# Crystals of three elements compared by mean nearest-neighbour distance and minimum direct gap

These 6 crystals of three elements are listed with their mean nearest-neighbour distance and minimum direct gap, which we calculated with MS2 in VASP. The formula alone gives the mean atomic mass. It does not depend on the calculations.

```
crystal           mean atomic mass (u)  mean nearest-neighbour distance (Å)  minimum direct gap (eV)
ScAlP2 (P3m1)                    33.47                                2.419                     2.12
CuAgS (Cmcm)                     67.83                                2.312                     0.45
MgZn2O3 (I4/mmm)                 33.84                                2.115                     2.86
CaTiO3 (Amm2)                    27.19                                2.023                     2.88
YAl2N3 (P3m1)                    30.82                                1.942                     2.94
LiNbO3 (R3c)                     29.57                                1.930                     3.63
```

Minimum direct gap and mean nearest-neighbour distance roughly move against each other: where the minimum direct gap is larger, the mean nearest-neighbour distance is mostly smaller. The trend fails for ScAlP2 and CuAgS. ScAlP2 leads in minimum direct gap, 2.12 eV to 0.45 eV, and yet its mean nearest-neighbour distance of 2.419 Å is larger than the 2.312 Å of CuAgS.